This table gives the volume per atom, density of states near the Fermi level and net spin moment per atom of 13 crystals that contain gallium, as obtained from LDA calculations carried out in GPAW. The mean atomic mass in the table is not a result of the calculations. It follows directly from the chemical formula.

\begin{tabular}{lrrrrr}
\hline
crystal & structure & volume per atom (Å³) & DOS within 0.2 eV of the Fermi level (states/eV per atom) & net moment per atom (μB) & mean atomic mass (u) \\
\hline
GaFeAg2Te4 & I-4 & 27.4 & 0.68 & 0.41 & 106.46 \\
MnGa4 & Im-3m & 16.3 & 0.60 & 0.04 & 66.77 \\
MnGaSn & P4/nmm & 16.2 & 0.74 & 0.53 & 81.12 \\
VGaPt2 & Heusler & 14.3 & 1.20 & 0.39 & 127.71 \\
MnGaPt & P6\_3/mmc & 13.8 & 0.53 & 1.06 & 106.58 \\
MnGa2Co & Heusler & 11.6 & 1.52 & 0.34 & 63.33 \\
TiGaFe2 & Heusler & 11.6 & 0.96 & 0.19 & 57.32 \\
GaFe & CsCl type & 11.4 & 1.14 & 0.31 & 62.78 \\
MnGaNi2 & I4/mmm & 11.2 & 0.64 & 0.95 & 60.51 \\
MnGaCo2 & Heusler & 10.9 & 0.51 & 1.01 & 60.63 \\
GaFeCo2 & Heusler & 10.9 & 0.40 & 1.22 & 60.86 \\
Mn3GaN & Pm-3m & 10.1 & 0.67 & 0.53 & 49.71 \\
GaCo3N & Pm-3m & 9.9 & 0.90 & 0.36 & 52.11 \\
\hline
\end{tabular}

Looking down the table, one sees that the density of states near the Fermi level mostly runs opposite to the net spin moment per atom: crystals with a larger net spin moment per atom usually have a lower density of states near the Fermi level. VGaPt2 is an exception to this trend: its net spin moment per atom is larger than that of MnGa4 (0.39 μB against 0.04 μB), yet its density of states near the Fermi level is higher (1.20 states/eV per atom against 0.60 states/eV per atom). Among the crystals in the table, GaFeCo2 has the largest net spin moment per atom (1.22 μB) and MnGa4 has the smallest net spin moment per atom (0.04 μB).